# Crystals of three elements: band gap, volume per atom and formation energy

This entry collects 7 crystals of three elements. For each one I list the band gap, volume per atom and formation energy, calculated in the unnamed plane-wave code at the r2SCAN+D3(BJ)-ATM level.

| crystal | band gap (eV) | volume per atom (Å³) | formation energy (eV/atom) |
|---|---|---|---|
| Ga2InAs3 (Imm2) | 0.595 | 24.26 | -0.41 |
| NbSiC2 (P3m1) | 0.000 | 12.21 | -0.06 |
| ZrTiS6 (Pm) | 0.874 | 19.84 | -1.37 |
| LaLuSe3 (Pnma) | 2.193 | 27.13 | -2.25 |
| Nb2AsP (Pc) | 0.000 | 16.60 | -0.97 |
| Hg4Te3Se (P-43m) | 0.000 | 33.51 | -0.19 |
| ZrSO (P4/nmm) | 1.160 | 13.66 | -2.86 |

On the whole the band gap falls as the formation energy rises, with some exceptions. Compare Ga2InAs3 and Nb2AsP. The formation energy of Ga2InAs3 is higher (-0.41 eV/atom against -0.97 eV/atom), and still its band gap is larger (0.595 eV against 0.000 eV). NbSiC2 has the highest formation energy in the table (-0.06 eV/atom), and ZrSO has the lowest formation energy (-2.86 eV/atom).